# Mean nearest-neighbour distance and band gap of films that contain indium

We begin with a table of 11 films that contain indium and their mean nearest-neighbour distance and band gap. The values come from calculations with PBE, carried out in GPAW 26.7.0.

```
crystal         crystal structure                     film  mean nearest-neighbour distance (Å)  band gap (eV)
InAu3(100)                   Pmmn                    9.6 Å                                 2.97          0.000
CuInS2(11-20)                P3m1                    5.9 Å                                 2.33          0.460
AlIn(101)                  P4/mmm                    7.7 Å                                 2.98          0.000
Al2InP3(11-20)               P3m1                    8.0 Å                                 2.38          1.459
Ga3In2As5(100)               Imm2                    6.3 Å                                 2.53          0.454
InSn(100)                       –  12 Å, In at the surface                                 3.03          0.000
Sc2InN3(110)               I4/mmm                    6.9 Å                                 2.22          1.166
In2BiSb(100)                    –  10 Å, Sb at the surface                                 3.09          0.000
Ga3InAs4(010)                  Cm                    4.1 Å                                 2.46          1.812
InAgAu3(11-20)               P3m1                    4.6 Å                                 2.81          0.000
GaInBi2(001)             P4_2/nmc                    9.9 Å                                 3.02          0.000
```

Of all the crystals listed, In2BiSb(100) has the largest mean nearest-neighbour distance, at 3.09 Å. The smallest mean nearest-neighbour distance belongs to Sc2InN3(110), at 2.22 Å. The band gap and the mean nearest-neighbour distance tend to move in opposite directions: where the band gap is larger, the mean nearest-neighbour distance is mostly smaller. The tendency is not without exceptions. Compare Ga3InAs4(010) with CuInS2(11-20): the band gap of Ga3InAs4(010), 1.812 eV, is larger than the 0.460 eV of CuInS2(11-20), and yet the mean nearest-neighbour distance of Ga3InAs4(010), 2.46 Å, is larger than that of CuInS2(11-20), 2.33 Å.